### Crystals that contain scandium compared by band gap and effective electron mass

Here 12 crystals that contain scandium appear with their band gap and effective electron mass, each computed with TPSS using VASP 6.6.1. The structures come from a prior relaxation with PBEsol.

```
crystal     structure  band gap (eV)  electron mass (mₑ)
Y3Sc2InN6          Cm          0.485                0.24
Sc2GaN3        I4/mmm          0.445                0.25
Sc2InN3        I4/mmm          0.553                0.29
Y3ScGaInN6         Cm          0.938                0.30
Sc2CdO4        spinel          2.995                0.36
ScInO3            R3c          2.993                0.38
ScAl2InO6          R3          3.620                0.40
ScAl2InO6       P-3m1          3.053                0.43
Lu2ScAlO6        I4/m          3.649                0.50
Sc2AlInO6       P-6m2          2.641                0.55
YSc2AlO6        P-6m2          3.781                0.63
Y2ScAlO6          R-3          4.601                0.84
```

The table shows a tendency for the band gap to increase with the effective electron mass. Sc2AlInO6 breaks the pattern relative to ScAl2InO6 (R3). Its effective electron mass is larger (0.55 mₑ against 0.40 mₑ), and still its band gap is smaller (2.641 eV against 3.620 eV).

The effective electron mass ranges from 0.24 mₑ for Y3Sc2InN6 to 0.84 mₑ for Y2ScAlO6. The 6 crystals that contain aluminium have a mean effective electron mass of 0.56 mₑ, the others one of 0.30 mₑ.